The following table holds 8 point defects in crystals that contain tantalum together with their change in volume per atom and density of states near the Fermi level, all calculated by me with r2SCAN+D3(BJ) in VASP 6.6.1.

| crystal | crystal structure | defect | change in volume (%) | DOS within 0.4 eV of the Fermi level (states/eV per atom) |
|---|---|---|---|---|
| TaMoSe2S2 | P-6m2 | Fe-doped, cell of 24 atoms | −2.46 | 0.242 |
| TaNbTe2SeS | P3m1 | N-doped, cell of 36 atoms | −0.71 | 0.674 |
| TaWSe4 | P-3m1 | As-doped, cell of 36 atoms | −0.06 | 0.347 |
| TaMo3S8 | P-6m2 | Br-doped, cell of 36 atoms | 0.30 | 0.306 |
| TaMoSe4 | P-3m1 | I-doped, cell of 36 atoms | 1.05 | 0.304 |
| Ta2W2TeSe7 | Cm | I-doped, cell of 24 atoms | 1.46 | 0.350 |
| TaReMo2S8 | Pmm2 | Br-doped, cell of 24 atoms | 1.63 | 0.272 |
| HfTaTe4 | P-3m1 | Bi-doped, cell of 24 atoms | 2.95 | 0.442 |

In this table Bi-doped HfTaTe4 has the largest change in volume per atom, 2.95 %, and Fe-doped TaMoSe2S2 the smallest, −2.46 %. Knowing the change in volume per atom of a crystal in this table tells me little about its density of states near the Fermi level.